The table lists 12 crystals of two elements together with their density, volume per atom, longitudinal speed of sound and maximum zone-centre phonon frequency without LO shift. All values were calculated with vdW-DF-cx in SIESTA 5.4.2.

| crystal | structure | density (g/cm³) | volume per atom (Å³) | longitudinal speed of sound (km/s) | max. phonon at Γ, no LO shift (cm⁻¹) |
|---|---|---|---|---|---|
| YPb3 | Cu3Au type | 10.42 | 28.3 | 2.61 | 125.1 |
| Mg2Sn | antifluorite | 3.53 | 26.2 | 4.83 | 231.4 |
| YIn3 | Cu3Au type | 7.45 | 24.1 | 3.70 | 168.3 |
| GaAs | zinc blende | 5.09 | 23.6 | 4.83 | 262.1 |
| CaAl2 | P6/mmm | 2.35 | 22.2 | 6.75 | 352.0 |
| Mg2Ge | antifluorite | 3.03 | 22.2 | 6.04 | 264.8 |
| NbMo2 | Fmmm | 9.78 | 16.1 | 6.31 | 239.9 |
| ReMo2 | Fmmm | 13.72 | 15.3 | 6.00 | 243.6 |
| VGa | P4/mmm | 7.27 | 13.8 | 5.72 | 283.7 |
| CuIr | WC type | 16.11 | 13.2 | 4.81 | 246.3 |
| GaN | wurtzite | 5.96 | 11.7 | 7.40 | 659.8 |
| NbN | rock salt | 8.34 | 10.6 | 7.88 | 399.5 |

Sorting the rows by longitudinal speed of sound reveals a pattern. Crystals whose longitudinal speed of sound is higher tend to have a maximum zone-centre phonon frequency without LO shift that is higher, though not in every case. Not every pair fits. Compare NbMo2 (longitudinal speed of sound 6.31 km/s, maximum zone-centre phonon frequency without LO shift 239.9 cm⁻¹) with GaAs (longitudinal speed of sound 4.83 km/s, maximum zone-centre phonon frequency without LO shift 262.1 cm⁻¹). The longitudinal speed of sound is higher for NbMo2, and yet the maximum zone-centre phonon frequency without LO shift is lower. For the longitudinal speed of sound, the two ends of the range are NbN and YPb3. NbN sits at the top with 7.88 km/s, and YPb3 sits at the bottom with 2.61 km/s.